For 8 crystals of space group Cmc2_1 that contain nitrogen, we calculated the lattice parameter c, band gap and mean nearest-neighbour distance with PBE as implemented in CP2K.

| crystal | c (Å) | band gap (eV) | mean nearest-neighbour distance (Å) |
|---|---|---|---|
| AlB2N3 | 4.3897 | 4.37 | 1.616 |
| Hf2N2O | 5.8109 | 3.39 | 1.975 |
| Al2InN3 | 5.2561 | 2.22 | 1.952 |
| Ti2N2O | 5.4703 | 2.03 | 1.859 |
| Ti2SN2 | 5.3846 | 1.29 | 1.987 |
| Ti2SeN2 | 5.3908 | 0.80 | 2.016 |
| InB2N3 | 4.4672 | 0.64 | 1.679 |
| RuMoN2 | 5.8263 | 0.00 | 2.065 |

A larger mean nearest-neighbour distance generally goes with a larger lattice parameter c, although not in every case. Ti2SN2 and Ti2N2O run against this tendency. Ti2SN2 has the larger mean nearest-neighbour distance of the two (1.987 Å against 1.859 Å), yet its lattice parameter c is smaller (5.3846 Å against 5.4703 Å). The comparison of Ti2SeN2 with Hf2N2O also departs from the tendency. The mean nearest-neighbour distance is 2.016 Å for Ti2SeN2 and 1.975 Å for Hf2N2O, so it is larger for Ti2SeN2. The lattice parameter c of Ti2SeN2, 5.3908 Å, is nonetheless smaller than the 5.8109 Å obtained for Hf2N2O.

With PBE, calculated band gaps usually fall below measured values.